The following table contains band gaps for 8 crystals of space group R3 that contain oxygen. The values were calculated with FLEUR MaX-R8.1 at the WC level. All crystal structures had first been relaxed with r2SCAN before the values were calculated. No calculation is required for the mean atomic mass, which is determined by the formula.

| crystal | band gap (eV) | mean atomic mass (u) |
|---|---|---|
| InCuSn2O6 | 0.000 | 51.18 |
| Hf2InCuO6 | 1.019 | 63.13 |
| HfZn2SnO6 | 2.400 | 52.40 |
| MgHfZnSnO6 | 3.114 | 48.29 |
| Ca2TiSnO6 | 3.175 | 34.27 |
| Mg2TiSnO6 | 3.193 | 31.12 |
| SrCaTi2O6 | 3.629 | 31.94 |
| Sc2AlInO6 | 3.858 | 32.77 |

Among the crystals listed, Sc2AlInO6 has the largest band gap, at 3.858 eV, and InCuSn2O6 the smallest, at 0.000 eV. Where the mean atomic mass is higher, the band gap is, as a rule, smaller.

Against this trend, the band gap of Sc2AlInO6 (3.858 eV) is larger than that of Mg2TiSnO6 (3.193 eV), even though the mean atomic mass of Sc2AlInO6 (32.77 u) is higher than that of Mg2TiSnO6 (31.12 u). A mean band gap of 1.626 eV is found for the 3 crystals that contain indium, compared with 3.102 eV for the remainder. It is usual for band gaps from WC to fall below the measured ones.